In what follows, 11 crystals that contain tin are compared by their Poisson's ratio, elastic constant C13 and elastic constant C12, all calculated with MACE-MPA-0 in MACE.

| crystal | Poisson's ratio | C13 (GPa) | C12 (GPa) |
|---|---|---|---|
| HfGe2SnO8 (I-4) | 0.338 | 122.10 | 162.9 |
| HfCd2SnO6 (P4/m) | 0.308 | 113.43 | 125.8 |
| InAu6Sn (P-6m2) | 0.452 | 89.56 | 101.1 |
| AgPd2Sn (P4/mmm) | 0.352 | 84.75 | 96.6 |
| Zr3Sn3N8 (R3) | 0.385 | 69.48 | 79.7 |
| Sr3Ta2SnO9 (P4/mmm) | 0.279 | 70.87 | 65.4 |
| AgAu2Sn3 (P-6m2) | 0.407 | 46.01 | 64.5 |
| Sn2SeO3 (R-3m) | 0.296 | 50.05 | 50.7 |
| NbSnC2 (P-4m2) | 0.336 | 70.15 | 44.5 |
| CdSnPb2Se4 (R3m) | 0.342 | 38.02 | 38.2 |
| SrSnPb (P6_3/mmc) | 0.333 | 25.17 | 26.2 |

At the top of the range in elastic constant C13 stands HfGe2SnO8 with 122.10 GPa, while SrSnPb, with 25.17 GPa, sits at the bottom. Where the elastic constant C13 is higher, the elastic constant C12 is usually higher too. An exception appears with NbSnC2 and AgAu2Sn3. Although NbSnC2 has the higher elastic constant C13 (70.15 GPa against 46.01 GPa), its elastic constant C12 of 44.5 GPa is lower than the 64.5 GPa of AgAu2Sn3. On average, the elastic constant C13 is 89.11 GPa for the 4 crystals that contain oxygen, against 60.45 GPa for the rest.